This section records the estimated Vickers hardness and band gap calculated for 11 crystals of space group P-43m. All values came from LDA calculations carried out in VASP 6.6.1.

```
crystal,estimated Vickers hardness (GPa),band gap (eV)
Si3SnC4,23,1.74
Al4PN3,13,0.00
Ga3InAs4,6,0.15
In4As3P,4,0.00
In4PN3,7,0.00
SiSn3C4,16,1.70
Ga4Sb3As,5,0.00
B4As3N,23,0.30
B4AsN3,37,0.49
InB3N4,24,3.41
Ga4PN3,13,0.00
```

Of the crystals in the table, B4AsN3 had the highest estimated Vickers hardness, at 37 GPa, and In4As3P the lowest, at 4 GPa. The estimated Vickers hardness and the band gap generally rose together: a higher estimated Vickers hardness mostly went with a larger band gap. This tendency did not hold for Al4PN3 and Ga3InAs4. Although Al4PN3 had the higher estimated Vickers hardness (13 GPa against 6 GPa), its band gap of 0.00 eV was smaller than the 0.15 eV of Ga3InAs4. The 3 crystals that contain boron had a mean estimated Vickers hardness of 28 GPa, compared with 11 GPa for the others.

It is known that LDA tends to give band gaps below the measured values.